# Calculated lattice parameter a and Poisson's ratio for crystals with the rock-salt structure that contain germanium

For 7 crystals with the rock-salt structure that contain germanium, lattice parameter a and Poisson's ratio were calculated with PBE, using CP2K. The results are collected below.

| crystal | a (Å) | Poisson's ratio |
|---|---|---|
| NbGe | 5.276 | 0.33 |
| GeTe | 6.020 | 0.17 |
| HfGe | 5.441 | 0.31 |
| ZrGe | 5.492 | 0.31 |
| TiGe | 5.203 | 0.38 |
| TaGe | 5.258 | 0.32 |
| GeSe | 5.662 | 0.20 |

Crystals with larger lattice parameters a mostly have lower Poisson's ratios. The trend does not always hold. NbGe has a larger lattice parameter a than TaGe (5.276 Å against 5.258 Å), yet its Poisson's ratio is higher: 0.33 compared with 0.32. The highest Poisson's ratio belongs to TiGe with 0.38, the lowest Poisson's ratio to GeTe with 0.17.